## Calculated lattice parameter a and band gap of crystals with the fluorite structure

The table below collects the calculated lattice parameter a and band gap of 11 crystals with the fluorite structure, obtained with revTPSS in VASP.

\begin{tabular}{lrr}
\hline
crystal & a (Å) & band gap (eV) \\
\hline
NiSi2 & 5.375 & 0.0 \\
CaBr2 & 7.148 & 4.1 \\
CaCl2 & 6.725 & 5.2 \\
CaH2 & 5.420 & 0.6 \\
RuSi2 & 5.630 & 0.0 \\
CaF2 & 5.474 & 7.5 \\
TaAl2 & 6.203 & 0.0 \\
CdF2 & 5.422 & 3.2 \\
BaF2 & 6.232 & 7.1 \\
NbAl2 & 6.196 & 0.0 \\
MgF2 & 4.939 & 6.5 \\
\hline
\end{tabular}

Judging from this table, the band gap says little about the lattice parameter a. On average, the lattice parameter a is 5.517 Å for the 4 crystals that contain fluorine, against 6.100 Å for the rest.